### Table of antimony vacancies in crystals that contain antimony with maximum shift of a host atom and density of states near the Fermi level

The table lists the maximum shift of a host atom and density of states near the Fermi level of 8 antimony vacancies in crystals that contain antimony. All values were calculated with PBEsol in the unnamed plane-wave code.

| crystal | crystal structure | defect | max. shift of a host atom (Å) | DOS within 0.4 eV of the Fermi level (states/eV per atom) |
|---|---|---|---|---|
| Ga4In2Sb3P3 | Pmm2 | Sb vacancy (site 2 of 2), cell of 23 atoms | 0.60 | 0.2 |
| GaIn2Sb3 | P3m1 | Sb vacancy (next to 1 Ga and 3 In), cell of 23 atoms | 0.47 | 0.2 |
| GeSnSb4Te8 | P-1 | Sb vacancy (site 1 of 2), cell of 27 atoms | 0.28 | 0.5 |
| ThSbSe | P4/nmm | Sb vacancy, cell of 23 atoms | 0.18 | 0.6 |
| CaSb2 | Cmcm | Sb vacancy (8-fold site), cell of 23 atoms | 0.16 | 0.3 |
| NiSbSe | P2_13 | Sb vacancy, cell of 23 atoms | 0.11 | 0.5 |
| ThSb2 | Cmme | Sb vacancy (5-fold site), +1.5% biaxial strain in the (110) plane, cell of 23 atoms | 0.11 | 0.5 |
| LaScSb | I4/mmm | Sb vacancy, cell of 29 atoms | 0.04 | 1.4 |

Compare the density of states near the Fermi level with the maximum shift of a host atom. Where the density of states near the Fermi level is higher, the maximum shift of a host atom tends to be smaller. An exception is the Sb vacancy in GeSnSb4Te8. Its density of states near the Fermi level of 0.5 states/eV per atom is higher than the 0.3 states/eV per atom of the Sb vacancy in CaSb2. Its maximum shift of a host atom of 0.28 Å is larger than the 0.16 Å of the Sb vacancy in CaSb2.